For 13 crystals that contain aluminium, minimum direct gaps were computed. The method was PBE+D3, and the program was ABINIT. The table shows the results. The structures used here come from a relaxation with PBE. That step came first. The mean atomic mass follows directly from the formula. It was not calculated.

| crystal | structure | minimum direct gap (eV) | mean atomic mass (u) |
|---|---|---|---|
| AlN | wurtzite | 4.065 | 20 |
| ZnAl2O4 | spinel | 3.833 | 26 |
| AlP | zinc blende | 3.075 | 29 |
| Al2GaN3 | P3m1 | 2.815 | 28 |
| AlGa3O6 | Cm | 2.578 | 33 |
| AlGaIn2O6 | P-6m2 | 1.943 | 42 |
| GaAlP2 | R3m | 1.744 | 40 |
| Al2InP3 | Imm2 | 1.686 | 44 |
| Al2InAs3 | Imm2 | 0.871 | 66 |
| AlGaIn2N4 | Pm | 0.840 | 48 |
| Al4SbAs3 | P-43m | 0.747 | 57 |
| Al2InSb3 | Imm2 | 0.584 | 89 |
| AlGaIn2As2P2 | Pm | 0.448 | 67 |

The minimum direct gap is largest for AlN (4.065 eV) and smallest for AlGaIn2As2P2 (0.448 eV). Sorted by mean atomic mass, the crystals show a mostly falling minimum direct gap. A crystal with a higher mean atomic mass usually has a smaller minimum direct gap. AlP does not follow this. Its mean atomic mass is higher than that of Al2GaN3, 29 u against 28 u. Yet its minimum direct gap is larger: 3.075 eV against 2.815 eV. 6 crystals contain indium. Their mean minimum direct gap is 1.062 eV. For the others it is 2.694 eV.